For 7 crystals that contain antimony I calculated the density, minimum direct gap and minimum optical phonon frequency with LDA, using the unnamed code, and collected the results in the table below. The mean atomic mass isn't a calculated result. It follows directly from the chemical formula.

\begin{tabular}{lrrrrr}
\hline
crystal & structure & density (g/cm³) & minimum direct gap (eV) & min. optical phonon at Γ (cm⁻¹) & mean atomic mass (u) \\
\hline
Al6Sb3As2P & P3m1 & 3.94 & 0.465 & 35.93 & 59 \\
K3Sb & Fm-3m & 2.89 & 0.974 & 65.51 & 60 \\
Al3InSb4 & R3m & 4.78 & 0.839 & 32.62 & 85 \\
AlGa3SbAs3 & Pmm2 & 5.15 & 0.391 & 54.82 & 73 \\
AlGa3SbP3 & Pmm2 & 4.34 & 0.719 & 59.92 & 56 \\
NbSbO4 & Cmmm & 5.94 & 0.362 & -210.94 & 46 \\
Li2TaSbO6 & C2/m & 6.01 & 3.431 & 31.12 & 41 \\
\hline
\end{tabular}

On the whole, density and minimum optical phonon frequency move in opposite directions here. Where the density is higher, the minimum optical phonon frequency is usually lower. AlGa3SbAs3 and Al6Sb3As2P go against the trend. The density is higher for AlGa3SbAs3 (5.15 g/cm³ versus 3.94 g/cm³), but the minimum optical phonon frequency of AlGa3SbAs3 (54.82 cm⁻¹) is higher than that of Al6Sb3As2P (35.93 cm⁻¹). Keep in mind that volumes from LDA tend to be a little smaller than measured ones, which makes the densities a little too high. Keep in mind that a negative value among these phonon frequencies marks an imaginary frequency. When one shows up, the structure is not stable in this form.